## Table of mean nearest-neighbour distance and maximum atomic spin moment for crystals that contain iron

All values in the table below are results of calculations with r2SCAN in the unnamed code. They give the mean nearest-neighbour distance and maximum atomic spin moment of 8 crystals that contain iron.

```
crystal        structure  mean nearest-neighbour distance (Å)  max. spin moment of an atom (μB)
Fe7Sn4             P-6m2                                 2.52                             2.838
FeNi              P4/mmm                                 2.51                             2.951
Fe5Ni4Pt          P4/mmm                                 2.51                             3.050
Fe2Co3Cu3           P4mm                                 2.47                             3.062
MnFe4Co2Pt        P4/mmm                                 2.50                             3.100
Cr2FeO4           spinel                                 1.98                             3.261
MnFe4Co6Ni4Pd       Fmmm                                 2.45                             3.510
NbFeO4              P2/c                                 1.92                             3.894
```

A larger mean nearest-neighbour distance goes, as a rule, with a smaller maximum atomic spin moment. The tendency does not hold for MnFe4Co2Pt and Fe2Co3Cu3. With a mean nearest-neighbour distance of 2.50 Å, MnFe4Co2Pt exceeds Fe2Co3Cu3 (2.47 Å), but the maximum atomic spin moment of MnFe4Co2Pt, 3.100 μB, is larger than that of Fe2Co3Cu3, 3.062 μB. Of all crystals listed, NbFeO4 has the largest maximum atomic spin moment (3.894 μB) and Fe7Sn4 the smallest (2.838 μB).